## Crystals of three elements: density, volume per atom and formation energy

For 8 crystals of three elements, the density, volume per atom and formation energy were calculated with PBE using VASP, and the results are collected below.

| crystal | density (g/cm³) | volume per atom (Å³) | formation energy (eV/atom) |
|---|---|---|---|
| Li2InPb (I4/mmm) | 6.54 | 21.3 | −0.274 |
| Li2SiO3 (Cmc2_1) | 2.46 | 10.1 | −2.559 |
| CaIrS3 (Cmcm) | 5.78 | 18.9 | −0.897 |
| Ge4SnS5 (I4/mmm) | 4.40 | 21.5 | −0.229 |
| La4PN3 (Pm-3m) | 6.16 | 21.2 | −1.157 |
| TiNb3Ru4 (P4/mmm) | 9.73 | 15.6 | −0.332 |
| CdAg2Sn (P3m1) | 8.60 | 21.6 | 0.057 |
| TlAu7O4 (C2/m) | 11.55 | 19.7 | −0.053 |

The formation energy mostly rises along with the volume per atom. It does not hold for Li2InPb and TlAu7O4. Here the crystal with the larger volume per atom, Li2InPb (21.3 Å³ against 19.7 Å³), is also the one whose formation energy is lower (−0.274 eV/atom against −0.053 eV/atom). Although the volume per atom is almost the same for La4PN3 and CdAg2Sn, at 21.2 Å³ and 21.6 Å³, the formation energy differs clearly: −1.157 eV/atom against 0.057 eV/atom. CdAg2Sn has the largest volume per atom in the table, at 21.6 Å³, and Li2SiO3 the smallest, at 10.1 Å³.